The rows hold 11 crystals that contain indium. Their formation energy and volume per atom are calculated values, obtained with PBEsol+D3(BJ) in SIESTA 5.4.2.

\begin{tabular}{lrr}
\hline
crystal & formation energy (eV/atom) & volume per atom (Å³) \\
\hline
AlInO3 (R3c) & -2.5160 & 10.06 \\
Ga3InO6 (Cm) & -1.8867 & 11.38 \\
In2Ge2O7 (C2/m) & -1.7267 & 13.04 \\
InN (zinc blende) & -0.1935 & 15.56 \\
In3P2N (P3m1) & -0.0091 & 21.77 \\
AlIn2P3 (P3m1) & -0.2356 & 23.44 \\
AlIn5P6 (P3m1) & -0.1825 & 24.28 \\
AlIn2As3 (P3m1) & -0.2148 & 26.08 \\
Ga2In2TeSe3 (Pm) & -0.4160 & 27.20 \\
AlIn2SbAs2 (Imm2) & -0.1289 & 28.03 \\
AlIn2Sb3 (P3m1) & -0.0029 & 32.13 \\
\hline
\end{tabular}

Where the formation energy is higher, the volume per atom is mostly larger too. Exceptions exist. Take In3P2N: its formation energy, -0.0091 eV/atom, is higher than that of Ga2In2TeSe3, -0.4160 eV/atom. Yet its volume per atom, 21.77 Å³, is smaller than that of Ga2In2TeSe3, 27.20 Å³.